Crystals that contain zirconium: minimum optical phonon frequency, elastic constant C12 and Young's modulus

Using UPET with PET-MAD-S 1.6, the minimum optical phonon frequency, elastic constant C12 and Young's modulus of 9 crystals that contain zirconium were calculated, and they are listed in the following table.

```json
[
  {"crystal": "SrZrAs2 (R-3m)", "min. optical phonon at Γ (cm⁻¹)": 106.91, "C12 (GPa)": 28.0, "Young's modulus (GPa)": 121},
  {"crystal": "Zr2HfV2N5 (R-3m)", "min. optical phonon at Γ (cm⁻¹)": 85.72, "C12 (GPa)": 158.4, "Young's modulus (GPa)": 348},
  {"crystal": "Sc3ZrN4 (Pm-3m)", "min. optical phonon at Γ (cm⁻¹)": 219.62, "C12 (GPa)": 89.0, "Young's modulus (GPa)": 409},
  {"crystal": "ZrZnCu2Se4 (I-42m)", "min. optical phonon at Γ (cm⁻¹)": 48.49, "C12 (GPa)": 67.5, "Young's modulus (GPa)": 36},
  {"crystal": "Zr2TaNb2N5 (R3m)", "min. optical phonon at Γ (cm⁻¹)": 83.06, "C12 (GPa)": 150.5, "Young's modulus (GPa)": 275},
  {"crystal": "SrZrSb2 (R-3m)", "min. optical phonon at Γ (cm⁻¹)": 99.54, "C12 (GPa)": 23.1, "Young's modulus (GPa)": 77},
  {"crystal": "Zr2TiNbN4 (P-6m2)", "min. optical phonon at Γ (cm⁻¹)": 117.53, "C12 (GPa)": 122.2, "Young's modulus (GPa)": 428},
  {"crystal": "ZrMoSi2 (R-3m)", "min. optical phonon at Γ (cm⁻¹)": 157.85, "C12 (GPa)": 85.0, "Young's modulus (GPa)": 144},
  {"crystal": "Zr2AlSb3 (P-4m2)", "min. optical phonon at Γ (cm⁻¹)": 74.04, "C12 (GPa)": 63.2, "Young's modulus (GPa)": 128}
]
```

Crystals with a higher Young's modulus mostly have a higher elastic constant C12 as well. The tendency does not hold for SrZrAs2 and ZrZnCu2Se4. Although the Young's modulus of SrZrAs2 is higher (121 GPa against 36 GPa), its elastic constant C12 is lower (28.0 GPa against 67.5 GPa). These calculations do not show whether all of these crystals can be made, and some of them exist only on paper.